# Table of surface energy, mean nearest-neighbour distance, ionisation energy and band gap for films with (100) faces

The table below gives the surface energy, mean nearest-neighbour distance, ionisation energy and band gap of 7 films with (100) faces, all calculated with r2SCAN in the unnamed code.

| crystal | crystal structure | film | surface energy (J/m²) | mean nearest-neighbour distance (Å) | ionisation energy (eV) | band gap (eV) |
|---|---|---|---|---|---|---|
| In2BAs3(100) | Imm2 | 9.8 Å | 0.406 | 2.26 | 5.036 | 0.985 |
| SiGeO4(100) | C2/m | 8.7 Å | 1.927 | 1.78 | 6.624 | 1.033 |
| ZnP2(100) | Pna2_1 | 13.8 Å | 0.614 | 2.23 | 5.177 | 1.656 |
| MgTaNbO6(100) | P-42_1m | 4.7 Å | 1.117 | 1.87 | 8.281 | 3.533 |
| ZrO2(100) | P2_1/c | 15.2 Å | 1.723 | 2.06 | 7.540 | 3.973 |
| ZrHfO4(100) | P2_1 | 15.3 Å | 1.812 | 2.05 | 7.529 | 4.018 |
| HfO2(100) | P2_1/c | 10.0 Å | 1.915 | 2.03 | 7.545 | 4.205 |

- At one end of the range stands HfO2(100), with a band gap of 4.205 eV. At the other stands In2BAs3(100), with 0.985 eV.
- A higher ionisation energy generally goes with a larger band gap in this table, with some exceptions.
- One exception is MgTaNbO6(100): its ionisation energy of 8.281 eV is higher than the 7.529 eV of ZrHfO4(100), but its band gap, 3.533 eV, is smaller than that of ZrHfO4(100), 4.018 eV.